Mean nearest-neighbour distance, surface energy and work function of films that contain arsenic

The table lists the mean nearest-neighbour distance, surface energy and work function of 11 films that contain arsenic, all calculated with LDA in Quantum ESPRESSO.

\begin{tabular}{lrrrrr}
\hline
crystal & crystal structure & film & mean nearest-neighbour distance (Å) & surface energy (J/m²) & work function (eV) \\
\hline
Sn2AsI(11-20) & R-3m & 8.5 Å & 2.83 & 0.440 & 4.5 \\
SbAs(11-20) & R3m & 4.0 Å & 2.67 & 0.444 & 4.6 \\
Al4InSbAs4(010) & Imm2 & 6.2 Å & 2.48 & 0.833 & 5.2 \\
ZnSiAsP(11-20) & R3m & 5.7 Å & 2.25 & 0.881 & 5.5 \\
YVAs4(100) & Pmn2\_1 & 5.3 Å & 2.51 & 1.092 & 4.3 \\
SrPtAs(11-20) & P6\_3/mmc & 6.3 Å & 2.64 & 1.202 & 3.9 \\
WAs(110) & I4\_1md & 4.7 Å & 2.53 & 1.370 & 4.9 \\
AlB3As2P2(11-20) & R3m & 5.1 Å & 1.99 & 1.397 & 5.6 \\
PdAs2(001) & C2/c & 10.6 Å & 2.43 & 1.441 & 5.0 \\
CrCoAs(100) & P4/nmm & 5.3 Å & 2.35 & 2.131 & 4.8 \\
TaAs(100) & I4\_1md & 5.1 Å & 2.54 & 2.741 & 4.9 \\
\hline
\end{tabular}

At 5.6 eV, the work function of AlB3As2P2(11-20) is the largest in the table. At the other end stands SrPtAs(11-20), whose work function of 3.9 eV is the smallest. Crystals with a larger mean nearest-neighbour distance tend to have a smaller work function. One exception is Sn2AsI(11-20), which has a larger mean nearest-neighbour distance than SrPtAs(11-20) (2.83 Å against 2.64 Å) but a larger work function (4.5 eV against 3.9 eV).